**The formation energy and mean nearest-neighbour distance of crystals that contain zirconium**

For this report I calculated the formation energy and mean nearest-neighbour distance of 10 crystals that contain zirconium, using PBE+D3(BJ) in VASP, and the results are gathered in the table below. The column for mean atomic mass follows from the formula alone and did not need any calculation.

| crystal | mean atomic mass (u) | formation energy (eV/atom) | mean nearest-neighbour distance (Å) |
|---|---|---|---|
| ZrHf2Se6 (P-3m1) | 102.45 | −1.3389 | 2.6729 |
| ZrHfTiSe6 (P3m1) | 87.93 | −1.2474 | 2.6342 |
| ZrTaSe4 (C2/c) | 98.01 | −1.0476 | 2.6151 |
| Zr3Se4S2 (C2/m) | 72.63 | −1.4471 | 2.6114 |
| ZrCl (wurtzite) | 63.34 | −0.9338 | 2.5878 |
| ZrPt2Se6 (P-3m1) | 106.13 | −0.6973 | 2.5752 |
| Zr5Se2S8 (P-3m1) | 58.04 | −1.5970 | 2.5733 |
| ZrHfMo2S8 (Pm) | 59.84 | −1.1608 | 2.4751 |
| ZrTiS6 (Pm) | 41.43 | −1.2459 | 2.2942 |
| ZrHfCl4F4 (P2) | 48.75 | −2.7715 | 2.1424 |

Broadly speaking, the mean atomic mass and the mean nearest-neighbour distance rise together, though there are some exceptions. One exception concerns ZrPt2Se6 and ZrHfTiSe6. The mean atomic mass is higher for ZrPt2Se6 (106.13 u) than for ZrHfTiSe6 (87.93 u), while the mean nearest-neighbour distance of ZrPt2Se6, at 2.5752 Å, is smaller than that of ZrHfTiSe6, at 2.6342 Å.

Calculations of this kind do not show whether all of these crystals can actually be made, and some of them exist only on paper.